Crystals that contain zinc: band gap and effective electron mass

The table below lists band gap and effective electron mass for 14 crystals that contain zinc, calculated with revPBE in GPAW 26.7.0. The input structures are PBE-relaxed. The average atomic mass column is taken from the chemical formula, not computed.

```
crystal             mean atomic mass (u)  band gap (eV)  electron mass (mₑ)
ZnAl2O4 (spinel)                    26.2           3.90                0.34
MgZnCd2S4 (I-4)                     55.3           1.88                0.19
Zn6TeSe5 (P3m1)                     76.2           0.50                0.10
Zn3CdSe2S2 (P3m1)                   66.3           0.81                0.12
Zn2Cd2TeSe3 (Pmm2)                  90.0           0.51                0.07
Mg3Zn2CdS6 (P3m1)                   42.4           2.03                0.21
Zn2Be2SeS3 (P3m1)                   40.5           2.12                0.24
MgZn3SeS3 (Pm)                      49.4           2.05                0.18
ZnGa4HgS8 (C2)                      57.2           1.72                0.22
Mg3Zn2CdSe6 (P3m1)                  65.8           1.34                0.14
Zn2SiSnN4 (Pc)                      41.7           1.50                0.19
Zn2Cd2SeS3 (P3m1)                   66.3           1.20                0.13
Mg3Zn2CdTe6 (P3m1)                  90.1           1.18                0.12
Mg2Zn2SeS3 (P3m1)                   44.3           1.84                0.20
```

Sorting by effective electron mass roughly sorts by band gap as well, with a larger effective electron mass usually meaning a larger band gap. ZnGa4HgS8 goes against this: its effective electron mass is larger than that of MgZn3SeS3 (0.22 mₑ against 0.18 mₑ), yet its band gap is smaller (1.72 eV against 2.05 eV).